**Longitudinal speed of sound, shear modulus, Debye temperature and volume per atom for a set of crystals of three elements**

The longitudinal speed of sound, shear modulus, Debye temperature and volume per atom given here for 10 crystals of three elements were calculated, with SevenNet-0 as the method and SevenNet as the code.

```
crystal,longitudinal speed of sound (km/s),shear modulus (GPa),elastic Debye temperature (K),volume per atom (Å³)
CrHO2 (Pnma),7.5,63,636,8.6
TaNbN2 (Pc),6.8,147,537,11.0
Ta2Co12P7 (P-6),5.6,47,344,11.4
Nb3VO8 (Cmmm),7.1,56,480,12.1
SiCO4 (F-43m),11.6,67,788,13.7
GaFe2Sb (P2_1),4.3,28,248,14.5
Mg3Cd5O8 (Pm),5.0,26,304,15.1
ScInN2 (P-4m2),6.1,47,409,15.3
Cd2TeSe (P-4m2),3.0,10,141,33.1
Sr4Te3Se (Pm-3m),3.6,19,201,36.4
```

In most cases, the crystal with the higher Debye temperature also has the higher longitudinal speed of sound. An example that does not fit is TaNbN2, whose Debye temperature (537 K) is higher than that of Nb3VO8 (480 K), although its longitudinal speed of sound (6.8 km/s) is lower than that of Nb3VO8 (7.1 km/s). The highest Debye temperature belongs to SiCO4, at 788 K. The lowest belongs to Cd2TeSe, at 141 K.